The table below gives calculated Fermi velocity and formation energy for 6 crystals of four elements, obtained with PBEsol as implemented in VASP 6.6.1. Please note that the mean atomic mass is fixed by the formula alone and is not one of the calculated quantities.

```
crystal	mean Fermi velocity (×10⁵ m/s)	formation energy (eV/atom)	mean atomic mass (u)
ZrTaCN (R3m)	7.7	-1.24	74.5
HfVCN (P3m1)	4.4	-1.04	63.9
TiAlNiRh (P4mm)	3.0	-0.73	59.1
HfAlWC (R3m)	4.0	-0.36	100.3
NbCrSiC (Pmm2)	2.4	-0.09	46.2
CdSiSeC (P3m1)	3.1	0.56	57.9
```

Sorting the table by mean atomic mass shows that the Fermi velocity is mostly higher where the mean atomic mass is higher, though not in every case. TiAlNiRh and CdSiSeC go against this tendency. The mean atomic mass of TiAlNiRh is higher (59.1 u compared with 57.9 u), but its Fermi velocity, at 3.0 ×10⁵ m/s, is lower than the 3.1 ×10⁵ m/s of CdSiSeC.

These calculations do not show whether all of these crystals can be made, and some of them exist only on paper.